### The maximum shift of a host atom, defect formation energy and outward shift of the neighbours of nitrogen vacancies from calculation

Calculated values of maximum shift of a host atom, defect formation energy and outward shift of the neighbours for 10 nitrogen vacancies are collected in the table. All calculations used PET-OMat-S+D3(BJ) and were run in UPET 0.3.1.

```
crystal    crystal structure                                               defect  max. shift of a host atom (Å)  defect formation energy (eV)  mean outward shift of neighbours (Å)
Sr3GaN3               P6_3/m                          N vacancy, cell of 27 atoms                           0.18                         1.497                                 −0.11
SiGe5N8                   Cc            N vacancy (site 5 of 8), cell of 27 atoms                           0.17                         3.470                                 −0.05
Si3N4                 P6_3/m            N vacancy (site 1 of 2), cell of 27 atoms                           0.07                         5.190                                 −0.04
Si3Ge3N8                  R3  N vacancy (next to 1 Ge and 2 Si), cell of 27 atoms                           0.22                         3.869                                 −0.03
AlGaIn2N4              I-42m                          N vacancy, cell of 31 atoms                           0.16                         2.174                                 −0.03
Ga2PN                   P3m1            N vacancy (site 1 of 3), cell of 35 atoms                           0.22                         2.641                                  0.03
YSc2Al3N6                 Cm            N vacancy (site 1 of 6), cell of 23 atoms                           0.08                         4.168                                  0.05
YScAlN3                 P3m1   N vacancy (next to 3 Al and 3 Y), cell of 23 atoms                           0.10                         3.688                                  0.06
Sc4AlN5                 C2/m  N vacancy (next to 2 Al and 4 Sc), cell of 29 atoms                           0.11                         3.784                                  0.07
AlIn7N8                P-42m           N vacancy (next to 1 Al), cell of 31 atoms                           0.30                         1.731                                  0.30
```

Among these crystals, the maximum shift of a host atom is largest for the N vacancy in AlIn7N8 (0.30 Å) and smallest for the N vacancy in Si3N4 (0.07 Å). The maximum shift of a host atom broadly decreases as the defect formation energy increases across the table.

The N vacancy in Si3Ge3N8 is an exception: its defect formation energy is higher than that of the N vacancy in AlGaIn2N4 (3.869 eV against 2.174 eV), yet its maximum shift of a host atom is larger (0.22 Å against 0.16 Å). A mean maximum shift of a host atom of 0.10 Å is found for the 3 crystals that contain scandium, compared with 0.19 Å for all others.